Here are 15 films with (11-20) faces that contain tellurium. The minimum direct gap, electron affinity and ionisation energy in each row come from PBE calculations run in SIESTA.

| crystal | crystal structure | film | minimum direct gap (eV) | electron affinity (eV) | ionisation energy (eV) |
|---|---|---|---|---|---|
| Zn3Cd2Te2S3(11-20) | R3m | 6.3 Å | 1.909 | 3.56 | 5.47 |
| CaGa2GeTe(11-20) | P6_3mc | 8.5 Å | 0.319 | 3.52 | 3.83 |
| Hg5Te2Se2S(11-20) | R3m | 6.8 Å | 1.102 | 4.03 | 5.13 |
| Be3CdTe2S2(11-20) | R3m | 9.8 Å | 1.978 | 3.51 | 5.34 |
| PtTeS(11-20) | P3m1 | 3.8 Å | 0.840 | 4.04 | 4.72 |
| MgZn3Te2S2(11-20) | P3m1 | 8.3 Å | 2.192 | 3.27 | 5.46 |
| Ga2SiTe(11-20) | P3m1 | 8.3 Å | 1.022 | 3.80 | 4.77 |
| Hg2TeSe(11-20) | P3m1 | 6.9 Å | 1.408 | 3.87 | 5.28 |
| ScCuTe2(11-20) | P3m1 | 6.3 Å | 0.614 | 4.31 | 4.78 |
| NaBiTe2(11-20) | R-3m | 4.5 Å | 1.700 | 3.14 | 4.67 |
| Ge2PbTe3(11-20) | – | 13 Å, Pb at the surface | 0.584 | 3.40 | 3.95 |
| SnPbTe3(11-20) | R3m | 6.5 Å | 0.500 | 4.27 | 4.66 |
| PdTeSe(11-20) | P3m1 | 4.0 Å | 0.807 | 4.12 | 4.54 |
| Ge2SnTe3(11-20) | – | 13 Å, Sn at the surface | 0.267 | 3.69 | 3.92 |
| CdHg2Te2S(11-20) | P3m1 | 4.5 Å | 1.866 | 3.52 | 5.39 |

- The ionisation energy ranges from 3.83 eV for CaGa2GeTe(11-20) up to 5.47 eV for Zn3Cd2Te2S3(11-20).
- Crystals with a higher ionisation energy mostly have a larger minimum direct gap too.
- NaBiTe2(11-20) and ScCuTe2(11-20) are one counterexample. The ionisation energy of ScCuTe2(11-20) (4.78 eV) is higher than that of NaBiTe2(11-20) (4.67 eV), but the minimum direct gap of ScCuTe2(11-20) (0.614 eV) is smaller than that of NaBiTe2(11-20) (1.700 eV).